Volume per atom and maximum atomic spin moment of crystals of space group I4/mmm from calculation

Using PBE+U in VASP 6.6.1, we calculated the volume per atom and maximum atomic spin moment of 12 crystals of space group I4/mmm, which the table below summarizes.

| crystal | volume per atom (Å³) | max. spin moment of an atom (μB) |
|---|---|---|
| Eu3Pt4Ge16 | 21.3 | 6.75 |
| Eu3Ir4Ge16 | 20.9 | 6.74 |
| Cs3Mn2F7 | 19.1 | 4.67 |
| Cs2KNi2F7 | 16.7 | 1.83 |
| RbNa2Mn2F7 | 15.5 | 4.65 |
| SrCr2Mo2O9 | 14.1 | 3.41 |
| Ba2MnTcO6 | 13.9 | 4.55 |
| Na3Ni2F7 | 13.0 | 1.82 |
| La4Ni3O10 | 12.4 | 1.56 |
| Na2Ca2V3O10 | 11.6 | 0.44 |
| Ca2TiCrO6 | 11.4 | 1.96 |
| Li6NiOF6 | 8.6 | 1.76 |

The largest maximum atomic spin moment in the set belongs to Eu3Pt4Ge16, at 6.75 μB, while Na2Ca2V3O10 has the smallest maximum atomic spin moment, at 0.44 μB. Where the maximum atomic spin moment is larger, the volume per atom is usually larger too. Ba2MnTcO6 departs from this trend. Its maximum atomic spin moment is larger than that of Cs2KNi2F7 (4.55 μB against 1.83 μB), yet its volume per atom is smaller (13.9 Å³ against 16.7 Å³). For the 4 crystals that contain nickel, the mean maximum atomic spin moment is 1.74 μB. The remaining crystals average 4.15 μB. Such calculations leave open whether each crystal can be prepared. Some of them exist only on paper.